Calculated volume per atom and band gap for crystals of space group P-42m

The values in the table are computed ones: the volume per atom and band gap of 7 crystals of space group P-42m, from LDA runs in VASP 6.6.1. Band gaps calculated with LDA are usually smaller than measured ones. Bear in mind that these calculations say nothing about whether every crystal here can be made, and some are known only on paper.

| crystal | volume per atom (Å³) | band gap (eV) |
|---|---|---|
| ZrHf2TiO8 | 10.4 | 3.380 |
| Al2GaInN4 | 11.6 | 2.079 |
| Si14GeSn | 20.7 | 0.200 |
| MgZn2As2P4 | 20.3 | 0.000 |
| Si14SnPb | 21.5 | 0.000 |
| Si6GeSn | 21.7 | 0.000 |
| Si14GePb | 20.8 | 0.000 |

If you compare two crystals from the table, the one with the larger band gap usually has the smaller volume per atom. The tendency does not hold for Si14GeSn and MgZn2As2P4. The band gap of Si14GeSn is larger, 0.200 eV compared with 0.000 eV, but its volume per atom, 20.7 Å³, is larger than that of MgZn2As2P4, 20.3 Å³. The 4 crystals that contain silicon have a mean volume per atom of 21.2 Å³, the others one of 14.1 Å³. Si6GeSn has the largest volume per atom in the table, at 21.7 Å³, and ZrHf2TiO8 has the smallest volume per atom, at 10.4 Å³.